For 16 crystals that contain tungsten, we calculated the density and Poisson's ratio with GFN1-xTB, using tblite 0.8.0, and the results are collected in the table below.

```
crystal          density (g/cm³)  Poisson's ratio
WSe2 (Pa-3)                 9.82             0.41
AgW3S3 (P6_3/m)            10.58             0.38
WMo3Se12 (P4)               5.56             0.37
ZrWSe4 (P-6m2)              7.68             0.32
ZrTaW2S8 (Pmm2)             6.96             0.32
ZrWSe3S (P3m1)              7.24             0.32
NbW3S8 (P-6m2)              7.36             0.30
CrW7 (C2/m)                16.85             0.30
TaNbW12 (Cmmm)             17.57             0.29
NbW6 (Fmmm)                16.77             0.29
NbW3SeS7 (P3m1)             7.68             0.29
TaW7 (P2/m)                18.21             0.29
NbWMoS6 (P1)                6.24             0.29
VW3S8 (Pmm2)                7.20             0.28
WMoSeS3 (P3m1)              7.10             0.27
WMoSe3S (P3m1)              8.11             0.25
```

The density does not follow the Poisson's ratio in any evident way across this set.